The table below lists the formation energy, effective electron mass, volume per atom and effective hole mass of 12 crystals that contain phosphorus, all calculated with r2SCAN in VASP 6.6.1.

```
crystal,formation energy (eV/atom),electron mass (mₑ),volume per atom (Å³),hole mass (mₑ)
CdP2 (I4_122),-0.175,0.311,22.425,0.54
ZnBeGeSnP4 (Aem2),-0.239,0.250,20.006,0.24
Al2GaB3P6 (P3m1),-0.279,0.397,15.875,0.37
Al6Sb5P (Pm),-0.298,0.221,27.857,0.22
Al5Sb2As2P (R3m),-0.444,0.355,24.912,0.29
Cs4HgP2 (R-3m),-0.482,0.324,45.370,1.26
Li4HgP2 (R-3m),-0.636,0.494,18.942,0.62
Al2AsP (R3m),-0.682,0.322,21.637,0.31
BaBe2P2 (I4/mmm),-0.858,0.524,18.096,0.22
Y2Mg3P4 (P-43m),-0.931,0.440,26.755,0.59
ScPS4 (I-4),-0.951,1.381,24.250,1.61
Al4PN3 (Pm),-1.198,0.265,12.447,0.39
```

In this table, the volume per atom and the effective hole mass show no clear relation to each other.